**Results for point defects in crystals that contain tellurium: maximum gap near the Fermi level and substitution energy**

This table gives the maximum gap near the Fermi level and substitution energy for 8 point defects in crystals that contain tellurium. The values come from calculations with PBE, done in SIESTA.

| crystal | crystal structure | defect | max. gap near the Fermi level (eV) | substitution energy (eV) |
|---|---|---|---|---|
| Ge3TeSeS | Cm | Bi-doped, −1.5% biaxial strain in the (11-20) plane, cell of 24 atoms | 0.215 | 0.7 |
| ZnTe | zinc blende | In-doped, cell of 32 atoms | 1.013 | 0.9 |
| Na2Te | Pnma | Se-doped, cell of 24 atoms | 1.602 | -0.4 |
| Mg2TeS | Cm | Bi-doped, +2.4% biaxial strain in the (11-20) plane, cell of 32 atoms | 0.309 | 2.5 |
| MgMn2Te3 | P-3m1 | Bi-doped, cell of 36 atoms | 0.415 | 1.1 |
| MgZnCd2Te4 | I-4 | Al-doped, cell of 32 atoms | 1.079 | 0.9 |
| MgTe | wurtzite | In-doped, cell of 36 atoms | 1.484 | 1.8 |
| MgTe2 | Pa-3 | As-doped, cell of 24 atoms | 1.001 | 1.1 |

The substitution energy ranges from -0.4 eV for Se-doped Na2Te to 2.5 eV for Bi-doped Mg2TeS. Knowing the substitution energy of a crystal here says little about its maximum gap near the Fermi level. The substitution energy averages 1.5 eV over the 5 crystals that contain magnesium. Over the rest it averages 0.4 eV.